Below are 6 films that contain gallium with their band gap, surface energy and mean nearest-neighbour distance. All values come from PBE calculations run in SIESTA.

```
crystal         crystal structure    film  band gap (eV)  surface energy (J/m²)  mean nearest-neighbour distance (Å)
GaN(10-10)               wurtzite   5.5 Å           1.83                   1.48                               1.8744
Ga2AsN(11-20)                P3m1   7.3 Å           0.59                   0.08                               2.0719
Al2GaAs3(100)               I-4m2   6.0 Å           0.38                   0.75                               2.4869
GaSe(10-10)             NiAs type  13.3 Å           0.00                   0.34                               2.7464
Ga2Te5(100)                  I4/m   3.9 Å           0.00                   0.31                               2.7266
BaGaCu2(11-20)               R-3m   6.5 Å           0.00                   0.91                               2.6939
```

There is a general tendency for the mean nearest-neighbour distance to be smaller in crystals where the band gap is larger.